# Computed band gap and density for crystals that contain yttrium

For 9 crystals that contain yttrium, the band gap and density come from calculations with PBE+D3(BJ) in VASP 6.6.1. The table collects them. The calculations do not give the mean atomic mass. It is derived from the formula of each crystal. Not every crystal here is known to exist. Some are only hypothetical, and the calculations cannot tell which can be made.

\begin{tabular}{lrrrr}
\hline
crystal & structure & mean atomic mass (u) & band gap (eV) & density (g/cm³) \\
\hline
LiYNCl & R3m & 36 & 3.5 & 3.80 \\
YCuS2 & Pnma & 54 & 1.0 & 4.59 \\
Y2SeS2 & P-3m1 & 64 & 1.5 & 3.33 \\
YTaBr3Cl5 & P1 & 69 & 1.4 & 3.80 \\
YGaSe3 & P3m1 & 79 & 0.3 & 5.03 \\
YNbSe4 & P2/m & 83 & 0.0 & 5.69 \\
YMoSe3 & P3m1 & 84 & 0.0 & 5.45 \\
YTaSe5S & Pm & 87 & 0.0 & 6.51 \\
Y2Bi2AsCl & P3m1 & 118 & 0.0 & 6.77 \\
\hline
\end{tabular}

- Of the crystals in the table, 3 contain chlorine. They average 1.6 eV in band gap. The remaining crystals average 0.5 eV.
- The band gap and the density tend to move in opposite directions. A larger band gap usually comes with a lower density.
- LiYNCl and Y2SeS2 break the tendency. With 3.5 eV, LiYNCl has a larger band gap than Y2SeS2, which has 1.5 eV. Yet the density of LiYNCl, 3.80 g/cm³, is higher than that of Y2SeS2, 3.33 g/cm³.